Computed band gap and effective hole mass for a set of single layers that contain sulfur

For 13 single layers that contain sulfur, the band gap and effective hole mass were calculated with r2SCAN+rVV10 in VASP 6.6.1. The results follow. All structures had been relaxed with PBEsol before these calculations.

```
crystal   band gap (eV)  hole mass (mₑ)
ZrHf2S6           1.466            0.26
BiSbS3            0.976            0.74
W3TeS5            1.813            0.46
GeS               1.536            0.18
ZrTi2S6           0.504            0.19
ZrSnS4            1.663            0.46
B6Se2C3S          1.217            0.31
ZrSn2S6           1.315            0.39
B6SeC3S2          1.520            0.36
Mo3TeS5           1.756            0.65
ZrHfS4            1.429            0.27
B2CS              1.723            0.39
ZrPtS4            1.416            1.16
```

Sorting by effective hole mass gives no consistent order in band gap. Of all entries, W3TeS5 has the largest band gap, at 1.813 eV. ZrTi2S6 has the smallest, at 0.504 eV.